In this round I calculated lattice parameter c and volume per atom for 11 crystals of space group R-3c that contain oxygen using SIESTA with WC, and I list the values here. The column of mean atomic mass is derived from the formula of each crystal rather than calculated.

```
crystal    c (Å)  volume per atom (Å³)  mean atomic mass (u)
Rh2O3    13.8254                 10.53                    51
SrTiO3   13.4826                 11.85                    37
Y2O3     14.9213                 14.35                    45
ScAlO3   12.4634                  9.47                    24
In2O3    14.5780                 13.05                    56
ScInO3   13.9364                 12.27                    42
SrSnO3   13.9183                 13.54                    51
ScGaO3   14.3188                 11.51                    33
LiNbO3   13.6022                 10.70                    30
LiBiO3   14.1769                 12.46                    53
LaTiO3   13.4286                 12.07                    47
```

Of the crystals in the table, Y2O3 has the largest lattice parameter c (14.9213 Å) and ScAlO3 the smallest lattice parameter c (12.4634 Å). As far as I can see, the lattice parameter c tends to follow the volume per atom: where the volume per atom is larger, the lattice parameter c is usually larger too.

The trend does not hold for SrSnO3 and ScGaO3. Although the volume per atom of SrSnO3 is larger (13.54 Å³ compared with 11.51 Å³), its lattice parameter c of 13.9183 Å is smaller than the 14.3188 Å of ScGaO3. I also found LaTiO3 and Rh2O3 to go against the trend. The volume per atom of LaTiO3 is larger, at 12.07 Å³ compared with 10.53 Å³ for Rh2O3, but its lattice parameter c is smaller, at 13.4286 Å against 13.8254 Å. Down the group, the lattice parameter c goes up and down rather than in one direction: ScAlO3 12.4634 Å, ScGaO3 14.3188 Å, ScInO3 13.9364 Å.